### Table of work function and density of states near the Fermi level for films with (10-10) faces

We calculate the work function and density of states near the Fermi level of 13 films with (10-10) faces. We use r2SCAN and run the calculations in VASP 6.6.1. The table below shows the results.

```
crystal	crystal structure	film	work function (eV)	DOS within 0.2 eV of the Fermi level (states/eV per atom)
BaMg2(10-10)	P6_3/mmc	11.4 Å	2.3	0.91
ThRh2(10-10)	P6_3/mmc	4.0 Å	3.2	0.97
ZrO(10-10)	P-62m	12.1 Å	3.7	0.47
Mg2Pb(10-10)	CdI2 type	8.8 Å	3.7	0.41
Ti2GaC(10-10)	P6_3/mmc	10.5 Å	3.8	0.60
NbN(10-10)	NiAs type	10.1 Å	4.0	0.39
ScAgGe(10-10)	P-62m	15.7 Å	4.2	0.33
Zn2Ag(10-10)	P6_3/mmc	8.8 Å	4.3	0.36
Ni2Cu7(10-10)	P-31m	15.0 Å	4.3	0.53
FeCo8Ni3(10-10)	P-31m	7.4 Å	4.4	0.91
Ni3Sn(10-10)	P6_3/mmc	9.1 Å	4.5	0.99
PdTe(10-10)	NiAs type	10.8 Å	4.9	0.46
WB3(10-10)	R-3m	4.5 Å	5.4	0.34
```

The work function of WB3(10-10) is 5.4 eV. This is the largest value here. The smallest value belongs to BaMg2(10-10), at 2.3 eV. In this table the work function and the density of states near the Fermi level show no clear relation.